Below are calculated values of the mean nearest-neighbour distance, surface energy, ionisation energy and electron affinity for 8 films with (110) faces. The method throughout was r2SCAN, run in VASP.

```
crystal      crystal structure   film  mean nearest-neighbour distance (Å)  surface energy (J/m²)  ionisation energy (eV)  electron affinity (eV)
CuBr(110)          zinc blende  6.1 Å                                 2.37                   0.03                     5.4                   4.000
BN(110)            zinc blende  6.4 Å                                 1.51                   2.99                     6.8                   3.956
AlN(110)           zinc blende  7.7 Å                                 1.84                   2.55                     5.6                   2.793
AlInP2(110)              I-42d  8.0 Å                                 2.38                   0.87                     5.8                   3.953
PbSe(110)            rock salt  8.8 Å                                 2.86                   0.30                     4.8                   3.389
Li2Se(110)        antifluorite  4.3 Å                                 2.49                   0.47                     5.4                   1.703
SiO2(110)                I-42d  8.8 Å                                 1.58                   2.20                     8.4                   4.122
VCoSi(110)        half-Heusler  9.5 Å                                 2.27                   2.95                     4.5                   4.422
```

On the whole, crystals with a larger mean nearest-neighbour distance have a lower surface energy. The tendency is not without exceptions. Li2Se(110) goes against this: its mean nearest-neighbour distance is larger than that of CuBr(110) (2.49 Å against 2.37 Å), yet its surface energy is higher (0.47 J/m² against 0.03 J/m²). The surface energy is highest for BN(110) (2.99 J/m²) and lowest for CuBr(110) (0.03 J/m²).